Computed mean nearest-neighbour distance and density of states near the Fermi level for crystals of space group C2/m

The mean nearest-neighbour distance and density of states near the Fermi level in this table rest on calculations with PBE in the unnamed code and cover 9 crystals of space group C2/m. The formula gives the mean atomic mass directly. It is not an outcome of the calculations.

| crystal | mean nearest-neighbour distance (Å) | mean atomic mass (u) | DOS within 0.2 eV of the Fermi level (states/eV per atom) |
|---|---|---|---|
| PbBi | 3.195 | 208.1 | 0.551 |
| Ta3Te4 | 2.789 | 150.5 | 0.509 |
| Ni3AuSn4 | 2.593 | 106.0 | 0.511 |
| HfTi2 | 2.923 | 91.4 | 1.101 |
| Ba2PbBiO6 | 2.306 | 78.7 | 0.112 |
| Si3Sn | 2.442 | 50.7 | 0.198 |
| Nb4AlN5 | 2.095 | 46.9 | 0.343 |
| Cr3S4 | 2.397 | 40.6 | 0.389 |
| Si3C | 2.018 | 24.1 | 0.166 |

As a rule, the mean nearest-neighbour distance is larger where the mean atomic mass is higher, with some exceptions. Ta3Te4 runs against this trend. Its mean atomic mass is higher than that of HfTi2 (150.5 u against 91.4 u), yet its mean nearest-neighbour distance is smaller (2.789 Å against 2.923 Å).